For this part of the report, 8 crystals that contain bismuth were calculated with PBEsol in VASP, and their transverse speed of sound, shear modulus, static permittivity and effective electron mass are given in the table.

```json
[
  {"crystal": "AlB2BiO6 (C2)", "transverse speed of sound (km/s)": 2.06, "shear modulus (GPa)": 17.7, "static relative permittivity": 6.75, "electron mass (mₑ)": 0.854},
  {"crystal": "GaBiTeO6 (P312)", "transverse speed of sound (km/s)": 3.00, "shear modulus (GPa)": 64.6, "static relative permittivity": 22.27, "electron mass (mₑ)": 0.505},
  {"crystal": "Sc3BiO6 (R3)", "transverse speed of sound (km/s)": 3.42, "shear modulus (GPa)": 68.2, "static relative permittivity": 28.07, "electron mass (mₑ)": 1.289},
  {"crystal": "GaBiO3 (P6_3/mmc)", "transverse speed of sound (km/s)": 2.38, "shear modulus (GPa)": 45.7, "static relative permittivity": 37.52, "electron mass (mₑ)": 0.296},
  {"crystal": "ScAlBi2O6 (P-6m2)", "transverse speed of sound (km/s)": 2.62, "shear modulus (GPa)": 48.7, "static relative permittivity": 37.77, "electron mass (mₑ)": 0.292},
  {"crystal": "Y3BiSeSO4 (Amm2)", "transverse speed of sound (km/s)": 2.10, "shear modulus (GPa)": 28.1, "static relative permittivity": 48.83, "electron mass (mₑ)": 0.970},
  {"crystal": "AlBiO3 (R3c)", "transverse speed of sound (km/s)": 3.09, "shear modulus (GPa)": 82.0, "static relative permittivity": 52.76, "electron mass (mₑ)": 0.400},
  {"crystal": "NbBiO4 (I4_1/amd)", "transverse speed of sound (km/s)": 2.28, "shear modulus (GPa)": 33.9, "static relative permittivity": 88.10, "electron mass (mₑ)": 0.479}
]
```

When the crystals were compared, those with a higher transverse speed of sound mostly also had a higher shear modulus. The trend was broken by Sc3BiO6 and AlBiO3: although the transverse speed of sound of Sc3BiO6 (3.42 km/s) was higher than that of AlBiO3 (3.09 km/s), its shear modulus (68.2 GPa) was lower than that of AlBiO3 (82.0 GPa). AlBiO3 came out with the highest shear modulus, 82.0 GPa, and AlB2BiO6 with the lowest shear modulus, 17.7 GPa.